## Calculation results for crystals of space group P6_3/mmc, density of states near the Fermi level, mean nearest-neighbour distance and density

Below are 18 crystals of space group P6_3/mmc. For each, the density of states near the Fermi level, mean nearest-neighbour distance and density were calculated. The calculations used PBEsol in GPAW 26.7.0.

| crystal | DOS within 0.2 eV of the Fermi level (states/eV per atom) | mean nearest-neighbour distance (Å) | density (g/cm³) |
|---|---|---|---|
| LiCdSn | 0.38 | 2.9322 | 6.03 |
| Ti3Sn | 1.03 | 2.8816 | 6.29 |
| Ti3Bi | 1.50 | 2.8522 | 8.14 |
| HgTe | 0.52 | 2.8088 | 8.14 |
| ScNb2 | 1.17 | 2.7833 | 6.84 |
| Au2Ge | 0.28 | 2.7392 | 14.53 |
| InAuPd | 0.33 | 2.7111 | 13.43 |
| Ir3Mo | 0.58 | 2.6959 | 19.68 |
| GaAu2 | 0.30 | 2.6921 | 15.21 |
| GaRu3 | 1.42 | 2.6414 | 11.43 |
| NbAs | 0.49 | 2.6104 | 8.05 |
| BaMoS3 | 0.42 | 2.6030 | 4.98 |
| V3Sn | 1.33 | 2.5890 | 7.48 |
| Ni2Sn | 0.60 | 2.4943 | 9.74 |
| CoGe | 0.94 | 2.2958 | 6.85 |
| Co2Si | 0.89 | 2.2924 | 7.76 |
| Nb2CS | 0.41 | 2.2881 | 7.16 |
| CoSi | 0.84 | 2.2277 | 4.97 |

In density of states near the Fermi level, Ti3Bi leads the table with 1.50 states/eV per atom. Au2Ge comes last with 0.28 states/eV per atom. Knowing the density of states near the Fermi level of a crystal in this table says little about its density. 3 crystals in the table contain gold. Their mean density of states near the Fermi level is 0.30 states/eV per atom. The others average 0.83 states/eV per atom.